This table holds calculated band gaps for 11 crystals that contain aluminium. The calculations used HSE06+D3(BJ)-ATM and were run in the unnamed code. The crystal structures were relaxed beforehand with PBEsol. The mean atomic mass needs no calculation. It is fixed by the formula.

```
crystal	band gap (eV)	mean atomic mass (u)
Al2O3 (Pbcn)	7.409	20
AlN (wurtzite)	5.537	20
Al4SnO8 (C2/m)	5.382	27
SrZrAl2O6 (P4/mmm)	3.091	33
Sc4AlInN6 (Pm)	1.998	34
InAlN2 (R3m)	1.944	42
AlGa2In3P6 (C222)	2.075	58
Ga3AlAs4 (R3m)	1.601	67
Al5In2Sb4AsP2 (Cm)	1.233	71
AlGa2In3As6 (C222)	0.962	80
AlGa2In3Sb6 (C222)	0.657	103
```

A larger band gap tends to go with a lower mean atomic mass. This is a tendency, not a strict rule. AlGa2In3P6 and Sc4AlInN6 go against this tendency. AlGa2In3P6 has the larger band gap of the two (2.075 eV against 1.998 eV). Yet its mean atomic mass is higher: 58 u against 34 u. The largest band gap is found for Al2O3, with 7.409 eV. The smallest is found for AlGa2In3Sb6, with 0.657 eV. Mean band gap: 5.294 eV for the 3 crystals that contain oxygen, 2.001 eV for the rest. The band gap drops at each step down the group in the series AlGa2In3P6 2.075 eV, AlGa2In3As6 0.962 eV, AlGa2In3Sb6 0.657 eV.